The table below lists the longitudinal speed of sound and elastic constant C13 of 8 crystals of three elements, all calculated with PBEsol in the unnamed plane-wave code.

| crystal | longitudinal speed of sound (km/s) | C13 (GPa) |
|---|---|---|
| TiGaRu2 (P4/mmm) | 6.143 | 171 |
| Nb4WMo5 (P4/mmm) | 5.997 | 155 |
| TiTaGe (P-62m) | 5.352 | 142 |
| Hf2Al3Pd (R-3m) | 5.314 | 89 |
| CsCrS2 (R-3m) | 4.783 | 33 |
| Al2CuAu (P3m1) | 4.204 | 94 |
| ZnGeSb2 (I-42d) | 3.972 | 39 |
| LaPdSb2 (P4/nmm) | 3.726 | 51 |

- No crystal in the table has an elastic constant C13 above that of TiGaRu2 (171 GPa) or below that of CsCrS2 (33 GPa).
- The elastic constant C13 and the longitudinal speed of sound mostly rise together here, with a few crystals out of step.
- Take LaPdSb2 (elastic constant C13 51 GPa, longitudinal speed of sound 3.726 km/s) and CsCrS2 (elastic constant C13 33 GPa, longitudinal speed of sound 4.783 km/s). The first has the higher elastic constant C13, but its longitudinal speed of sound is lower, which goes against the trend.